Comparison of band gap, lattice parameter a and formation energy across crystals of space group Imma that contain oxygen

Each row gives the calculated band gap, lattice parameter a and formation energy for one of 11 crystals of space group Imma that contain oxygen. The calculations used LDA, run in CP2K 2026.2.

```
crystal	band gap (eV)	a (Å)	formation energy (eV/atom)
GaInCdO4	1.12	6.13	-1.75
MgGaInO4	2.13	6.03	-2.20
InCuSnO4	0.00	6.01	-1.36
MgScGaO4	3.35	5.96	-2.95
AlCuSnO4	0.00	5.74	-1.86
MgAlGaO4	3.91	5.74	-2.82
LaYI2O2	3.50	5.62	-3.15
TiHgO3	1.34	5.49	-2.18
CdTiO3	1.92	5.44	-2.52
MgTiO3	1.94	5.33	-3.14
CdNiO4	0.00	5.13	-0.71
```

Crystals with a larger band gap tend to have a lower formation energy. MgAlGaO4 and MgTiO3 depart from this. MgAlGaO4 has the larger band gap (3.91 eV against 1.94 eV), yet its formation energy is higher (-2.82 eV/atom against -3.14 eV/atom). Crystals that contain magnesium, 4 in number, show a mean formation energy of -2.78 eV/atom, while the others show -1.93 eV/atom. At the two ends of the range in formation energy stand CdNiO4, with -0.71 eV/atom, and LaYI2O2, with -3.15 eV/atom.